For 8 crystals of space group P2 that contain oxygen we calculated the effective hole mass and lattice parameter b with PBE in VASP 6.6.1. The values are set out in the following table.

| crystal | hole mass (mₑ) | b (Å) |
|---|---|---|
| Y2TaNbO8 | 1.9 | 5.5074 |
| LuYTaNbO8 | 1.9 | 5.4973 |
| ZrHf2SiO8 | 2.2 | 5.5071 |
| LaTa2AlO8 | 2.2 | 5.7515 |
| SiSnCO6 | 2.5 | 5.5118 |
| Li2ZnSiGeO6 | 3.0 | 5.9730 |
| SiGePbO6 | 3.2 | 6.0651 |
| Ba2ZnHgO4 | 4.9 | 6.0381 |

For lattice parameter b, the extremes are SiGePbO6 at 6.0651 Å and LuYTaNbO8 at 5.4973 Å, the former being the largest and the latter the smallest in the table. A larger effective hole mass tends to go with a larger lattice parameter b, although not in every case. ZrHf2SiO8 and Y2TaNbO8 are an exception: the effective hole mass of ZrHf2SiO8 is larger (2.2 mₑ against 1.9 mₑ), but its lattice parameter b of 5.5071 Å is smaller than that of Y2TaNbO8 (5.5074 Å). The 3 crystals that contain tantalum have a mean lattice parameter b of 5.5854 Å, against 5.8190 Å for the remainder.